### Calculated density, formation energy and mean nearest-neighbour distance of crystals of three elements

The table lists the density, formation energy and mean nearest-neighbour distance of 18 crystals of three elements, calculated with PBE+D3(BJ) in CP2K. Unlike the other columns, the mean atomic mass requires no calculation beyond the formula.

<table>
<tr><th>crystal</th><th>structure</th><th>density (g/cm³)</th><th>mean atomic mass (u)</th><th>formation energy (eV/atom)</th><th>mean nearest-neighbour distance (Å)</th></tr>
<tr><td>Mg2Sn3O5</td><td>I-4m2</td><td>4.8</td><td>48</td><td>-1.4874</td><td>2.0638</td></tr>
<tr><td>Mg4SO3</td><td>Pm-3m</td><td>3.1</td><td>22</td><td>-2.1779</td><td>2.2767</td></tr>
<tr><td>GeSn2Se6</td><td>C2/m</td><td>5.9</td><td>87</td><td>-0.2555</td><td>2.6533</td></tr>
<tr><td>NaPbAs</td><td>P4/nmm</td><td>5.7</td><td>102</td><td>-0.1047</td><td>2.9216</td></tr>
<tr><td>MgCd4O5</td><td>R3m</td><td>5.8</td><td>55</td><td>-1.2943</td><td>2.1461</td></tr>
<tr><td>GeSnAs2</td><td>P3m1</td><td>4.8</td><td>85</td><td>0.0892</td><td>2.5364</td></tr>
<tr><td>Cs3LiGe4</td><td>Pnma</td><td>4.1</td><td>87</td><td>-0.2745</td><td>3.0181</td></tr>
<tr><td>AlBiS3</td><td>R3c</td><td>5.3</td><td>66</td><td>-0.7913</td><td>2.4578</td></tr>
<tr><td>AlGa2Sb3</td><td>P6_3mc</td><td>5.0</td><td>89</td><td>-0.1028</td><td>2.6650</td></tr>
<tr><td>Mg4GeBr4</td><td>P-43m</td><td>3.1</td><td>54</td><td>-0.8116</td><td>2.7329</td></tr>
<tr><td>As2P5I3</td><td>Cm</td><td>4.3</td><td>69</td><td>-0.0037</td><td>2.5072</td></tr>
<tr><td>GaInAs2</td><td>Pm</td><td>5.4</td><td>84</td><td>-0.2213</td><td>2.5248</td></tr>
<tr><td>Ga3SbP2</td><td>Imm2</td><td>4.7</td><td>65</td><td>-0.2992</td><td>2.4097</td></tr>
<tr><td>AlH3O3</td><td>P2_12_12_1</td><td>2.8</td><td>11</td><td>-1.7925</td><td>1.1312</td></tr>
<tr><td>LiAgS</td><td>half-Heusler</td><td>4.8</td><td>49</td><td>-0.7467</td><td>2.5507</td></tr>
<tr><td>GaAlSb2</td><td>P-4m2</td><td>4.8</td><td>85</td><td>-0.0952</td><td>2.6658</td></tr>
<tr><td>Ca5Ge3H</td><td>I4/mcm</td><td>3.3</td><td>47</td><td>-0.6852</td><td>2.5626</td></tr>
<tr><td>KAlTe2</td><td>I4/mcm</td><td>4.3</td><td>80</td><td>-0.8071</td><td>2.8555</td></tr>
</table>

The largest mean nearest-neighbour distance belongs to Cs3LiGe4 (3.0181 Å), the smallest to AlH3O3 (1.1312 Å). A higher mean atomic mass tends to go with a larger mean nearest-neighbour distance in this table. GeSnAs2 departs from this tendency: its mean atomic mass is higher than that of Mg4GeBr4 (85 u against 54 u), yet its mean nearest-neighbour distance is smaller (2.5364 Å against 2.7329 Å).